**Crystals that contain zinc: shear modulus and longitudinal speed of sound**

The table below lists 8 crystals that contain zinc with their shear modulus and longitudinal speed of sound. All values were calculated with rev-vdW-DF2 in CP2K 2026.2.

```
crystal	structure	shear modulus (GPa)	longitudinal speed of sound (km/s)
ZrZn	CsCl type	47	4.9
ScZn	CsCl type	44	5.2
Sc2ZnPd	Heusler	40	5.0
YZn	CsCl type	34	4.4
Zn2SeS	P-4m2	29	4.7
ZnSe	zinc blende	26	4.3
ZnTe	zinc blende	21	3.7
ZnCd3Se3S	R3m	16	3.8
```

If you compare pairs of crystals, the one with the higher longitudinal speed of sound mostly also has the higher shear modulus. The tendency does not hold for ScZn and ZrZn. The longitudinal speed of sound of ScZn is 5.2 km/s and that of ZrZn is 4.9 km/s, but the shear modulus of ScZn (44 GPa) is lower than that of ZrZn (47 GPa). The 3 crystals that contain selenium have a mean shear modulus of 24 GPa. For the others the mean is 37 GPa.